The values in this table are calculated substitution energy, density of states near the Fermi level and change in volume per atom for 13 point defects in crystals that contain molybdenum, obtained with PBEsol as implemented in GPAW.

```
crystal	crystal structure	defect	substitution energy (eV)	DOS within 0.4 eV of the Fermi level (states/eV per atom)	change in volume (%)
NbCo4Mo	F-43m	Ta-doped, cell of 24 atoms	-0.2	1.66	0.000
TiMo	CsCl type	Ta-doped, cell of 32 atoms	0.3	1.44	0.699
MoSiC2	P-4m2	Sb-doped, cell of 32 atoms	0.8	0.59	1.035
Mo3Si	Pm-3n	Ga-doped, cell of 32 atoms	0.6	0.48	0.405
GaMo3	Pm-3n	Ge-doped, cell of 32 atoms	-0.1	0.46	-0.031
MoP	WC type	K-doped, cell of 36 atoms	5.4	0.41	2.664
NbMoB4	Pmmm	Cl-doped, cell of 24 atoms	6.6	0.39	6.741
MoN	P6_3mc	O-doped, cell of 32 atoms	-1.1	0.38	0.203
MoC	NiAs type	Sn-doped, cell of 36 atoms	4.4	0.36	1.472
MoB2	R-3m	O-doped, cell of 24 atoms	1.2	0.32	1.039
MoGe2	I4/mmm	Ti-doped, +1% biaxial strain in the (001) plane, cell of 27 atoms	-0.5	0.31	0.400
Zn7Mo	Fm-3m	Ag-doped, cell of 32 atoms	-0.2	0.26	0.411
MoSiGe	I4mm	Re-doped, cell of 27 atoms	0.7	0.19	-0.188
```

A larger change in volume per atom is, as a rule, accompanied by a higher substitution energy. Ag-doped Zn7Mo and Re-doped MoSiGe go against this tendency. The change in volume per atom of Ag-doped Zn7Mo is larger (0.411 % against −0.188 %), yet its substitution energy is lower: −0.2 eV against 0.7 eV. The change in volume per atom is largest for Cl-doped NbMoB4 (6.741 %) and smallest for Re-doped MoSiGe (−0.188 %). All defects are neutral. Their energies refer to atoms exchanged with the pure elements.